Calculations with PBEsol in SIESTA give the density of states near the Fermi level and work function of the 8 films that contain nickel listed here. The geometries come from an earlier relaxation with LDA.

```
crystal            crystal structure    film  DOS within 0.2 eV of the Fermi level (states/eV per atom)  work function (eV)
NiAuSn8(010)                    C222  17.1 Å                                                       0.43                 4.0
Ni2PdPtSi2(11-20)               P3m1   5.8 Å                                                       0.53                 4.9
NiPt(10-10)                     R-3m   5.4 Å                                                       1.62                 5.2
NiGe(100)                       Pnma  10.5 Å                                                       0.43                 4.5
Ni3CuPt2(001)                   P2/m   6.2 Å                                                       2.27                 5.4
NiSi(100)                       Pnma   5.0 Å                                                       0.72                 4.8
NiCu(10-10)                     R-3m   3.5 Å                                                       1.44                 4.9
Ni2SiGe(010)                  Pmc2_1   5.6 Å                                                       0.62                 4.2
```

Of the crystals in the table, Ni3CuPt2(001) has the largest work function at 5.4 eV, and NiAuSn8(010) has the smallest, at 4.0 eV. There is a tendency for a higher density of states near the Fermi level to go with a larger work function. One counterexample is NiSi(100), whose density of states near the Fermi level of 0.72 states/eV per atom is higher than that of Ni2PdPtSi2(11-20) (0.53 states/eV per atom), although its work function, 4.8 eV, is smaller than the 4.9 eV of Ni2PdPtSi2(11-20).